**Mean nearest-neighbour distance and effective electron mass of crystals that contain gallium: calculated values**

Listed below are 8 crystals that contain gallium together with their mean nearest-neighbour distance and effective electron mass. These quantities were computed with PBEsol, and the calculations were run in VASP. The mean atomic mass requires no calculation of the crystal, since it is fixed by the chemical formula.

| crystal | structure | mean nearest-neighbour distance (Å) | mean atomic mass (u) | electron mass (mₑ) |
|---|---|---|---|---|
| Mg2Al3GaO8 | Cm | 1.90 | 23.38 | 0.329 |
| GaCuSi2O6 | C2/c | 1.67 | 28.54 | 0.632 |
| Al5Ga5C6N2 | P3m1 | 1.95 | 32.42 | 0.368 |
| GaInO3 | R3 | 2.00 | 46.51 | 0.192 |
| Ga2CuPS2 | I-4m2 | 2.30 | 49.68 | 0.119 |
| GaIn2AsP2 | Cc | 2.43 | 72.71 | 0.047 |
| Ga3Ru | P4_2/mnm | 2.44 | 77.56 | 0.616 |
| GaTlS2 | I4/mcm | 2.50 | 84.56 | 0.307 |

The values of the mean nearest-neighbour distance span the interval between 1.67 Å, found for GaCuSi2O6, and 2.50 Å, found for GaTlS2. Crystals with a larger mean nearest-neighbour distance generally have a higher mean atomic mass as well, although the relation is not strict. One deviation concerns Mg2Al3GaO8 and GaCuSi2O6. The mean nearest-neighbour distance is larger for Mg2Al3GaO8, at 1.90 Å against 1.67 Å, but the mean atomic mass of Mg2Al3GaO8, 23.38 u, is lower than that of GaCuSi2O6, 28.54 u.